# Calculated Young's modulus, longitudinal speed of sound and bulk modulus, crystals of space group P2_1/c

Below are Young's modulus, longitudinal speed of sound and bulk modulus for 9 crystals of space group P2_1/c. All numbers come from our own MACE-MPA-0+D3(BJ) calculations in MACE 0.3.16.

```
crystal	Young's modulus (GPa)	longitudinal speed of sound (km/s)	bulk modulus (GPa)
NaTeHO4	27.7	2.90	16.02
BaCaO4	80.4	5.44	88.85
Sr2TaBiO6	127.9	4.96	117.55
CaBeO4	128.4	7.50	117.84
TeSeO6	210.2	6.48	120.57
ScTaPb2O6	172.6	5.24	161.82
ZrGeO4	249.4	7.57	191.49
HfGeO4	258.2	6.42	193.94
HfO2	233.1	5.58	194.09
```

The Young's modulus and the bulk modulus tend to rise together here: a higher Young's modulus usually comes with a higher bulk modulus. Not every pair follows the pattern. For TeSeO6 and ScTaPb2O6, the Young's moduli are 210.2 GPa and 172.6 GPa, so TeSeO6 has the higher Young's modulus, yet the bulk moduli are 120.57 GPa and 161.82 GPa, and the bulk modulus of TeSeO6 is the lower one. For the Young's modulus, HfGeO4 leads the table with 258.2 GPa, and NaTeHO4 comes last with 27.7 GPa.